**Effective hole mass and band gap of crystals that contain magnesium**

This table lists the effective hole mass and band gap of 8 crystals that contain magnesium. The values were calculated with WC in FLEUR. The atomic positions and cells were relaxed with PBEsol beforehand. The calculations did not produce the mean atomic mass. It was worked out from the formula.

| crystal | hole mass (mₑ) | mean atomic mass (u) | band gap (eV) |
|---|---|---|---|
| CaMg2Bi2 (P-3m1) | 0.096 | 101.33 | 0.5 |
| MgCdHgS3 (P3m1) | 0.249 | 72.25 | 0.7 |
| MgSe (rock salt) | 0.345 | 51.64 | 1.8 |
| MgZn5O6 (Cm) | 0.588 | 37.27 | 1.1 |
| CaMgO2 (R-3m) | 0.877 | 24.10 | 4.3 |
| Mg2ZnO3 (P-3m1) | 1.105 | 27.00 | 3.1 |
| CsMgF3 (cubic perovskite) | 1.256 | 42.84 | 6.9 |
| K2MgHfO4 (C2/m) | 2.022 | 43.12 | 3.7 |

In most cases, a larger band gap goes with a larger effective hole mass. Comparing MgSe and MgZn5O6 shows an exception. The band gap is larger for MgSe (1.8 eV) than for MgZn5O6 (1.1 eV). The effective hole mass, however, is smaller for MgSe (0.345 mₑ) than for MgZn5O6 (0.588 mₑ). CsMgF3 has a band gap of 6.9 eV. This is the largest band gap in the table. CaMg2Bi2 has the smallest band gap, at 0.5 eV.